**Results for crystals of space group C2/m that contain nitrogen: effective hole mass and formation energy**

Listed below are the effective hole mass and formation energy of 6 crystals of space group C2/m that contain nitrogen, as calculated with PBEsol using Quantum ESPRESSO 7.5.

| crystal | hole mass (mₑ) | formation energy (eV/atom) |
|---|---|---|
| Y6Sc4GaInN12 | 0.402 | −1.5400 |
| Y5InN6 | 0.504 | −1.5379 |
| Y2Sc2InN5 | 0.561 | −1.5160 |
| ScAl3Ga2N6 | 0.622 | −1.0548 |
| InAlN2 | 0.580 | −0.4477 |
| MgCd2C3N6 | 0.857 | −0.1885 |

The effective hole masses and formation energies in the table are broadly correlated: crystals with a larger effective hole mass mostly show a higher formation energy. One deviation from the trend is found when ScAl3Ga2N6 is compared with InAlN2: with a larger effective hole mass (0.622 mₑ against 0.580 mₑ), ScAl3Ga2N6 nevertheless has a formation energy that is lower (−1.0548 eV/atom against −0.4477 eV/atom).